**Crystals that contain lutetium: effective hole mass and band gap**

Each of the 11 crystals that contain lutetium below appears with its effective hole mass and band gap, computed with PBEsol in VASP 6.6.1.

| crystal | structure | hole mass (mₑ) | band gap (eV) |
|---|---|---|---|
| Lu3AsSe3 | R3m | 0.4 | 0.5 |
| Lu3InN4 | I4/mmm | 0.3 | 0.6 |
| LuAgS2 | I4_1/amd | 0.4 | 0.6 |
| LuZrNO2 | Pmma | 0.5 | 0.9 |
| LaLuMgSe4 | I4mm | 0.6 | 1.0 |
| Lu2TaNbO8 | Immm | 2.3 | 2.4 |
| LuGaO3 | cubic perovskite | 0.8 | 3.0 |
| LuYO3 | R-3c | 0.9 | 3.0 |
| Lu2ScTaO7 | Ama2 | 1.7 | 3.3 |
| LaLu2YO6 | Pm | 1.1 | 3.5 |
| LuNbO4 | I4_1/a | 1.9 | 3.7 |

On the whole, the band gap follows the effective hole mass, with a larger effective hole mass usually accompanied by a larger band gap. One case against the tendency: Lu2TaNbO8, with a larger effective hole mass than LaLu2YO6 (2.3 mₑ against 1.1 mₑ), has a band gap of 2.4 eV, which is smaller than the 3.5 eV of LaLu2YO6. Some of these crystals exist only on paper, and calculations like these cannot tell which of them can be made.